Using PBEsol in GPAW 26.7.0, the maximum gap near the Fermi level, maximum shift of a host atom and defect formation energy were calculated for 12 hydrogen interstitials, and these values make up the table below.

\begin{tabular}{lrrrrr}
\hline
crystal & crystal structure & defect & max. gap near the Fermi level (eV) & max. shift of a host atom (Å) & defect formation energy (eV) \\
\hline
RbBr & rock salt & H interstitial, cell of 33 atoms & 2.02 & 0.0 & 2.2 \\
Si & diamond & H interstitial, cell of 33 atoms & 0.22 & 0.4 & 1.4 \\
GaAs & wurtzite & H interstitial, cell of 37 atoms & 0.39 & 0.5 & 1.7 \\
Mg3NiF8 & P2/m & H interstitial, cell of 25 atoms & 0.70 & 0.7 & 1.7 \\
MgGeN2 & R-3m & H interstitial, cell of 29 atoms & 2.16 & 0.3 & 2.6 \\
SrSe & I4/mmm & H interstitial, +3\% biaxial strain in the (001) plane, cell of 33 atoms & 1.16 & 0.1 & 1.7 \\
CaZn2P2 & P-3m1 & H interstitial, cell of 31 atoms & 0.44 & 0.5 & 1.5 \\
GeO2 & P4\_2/mnm & H interstitial, cell of 25 atoms & 1.62 & 0.3 & 1.5 \\
VAlC2 & R3m & H interstitial, cell of 29 atoms & 0.93 & 0.2 & 0.1 \\
LiCl & rock salt & H interstitial, cell of 33 atoms & 2.61 & 0.1 & 2.7 \\
GaP & R-3m & H interstitial, cell of 29 atoms & 0.83 & 0.5 & 1.3 \\
Li2PdH4 & I4/mmm & H interstitial, cell of 29 atoms & 0.93 & 0.5 & 0.9 \\
\hline
\end{tabular}

Of all the crystals in the table, the H interstitial in LiCl has the largest maximum gap near the Fermi level at 2.61 eV, while the H interstitial in Si has the smallest maximum gap near the Fermi level at 0.22 eV. The maximum gap near the Fermi level and the maximum shift of a host atom appear to be inversely linked, since a larger maximum gap near the Fermi level generally comes with a smaller maximum shift of a host atom in this set. One exception can be seen when comparing the H interstitial in Mg3NiF8 with the H interstitial in Si. Although the H interstitial in Mg3NiF8 has the larger maximum gap near the Fermi level (0.70 eV against 0.22 eV), its maximum shift of a host atom of 0.7 Å is larger than that of the H interstitial in Si, which is 0.4 Å. All defects considered here are neutral, and their energies refer to atoms exchanged with the pure elements.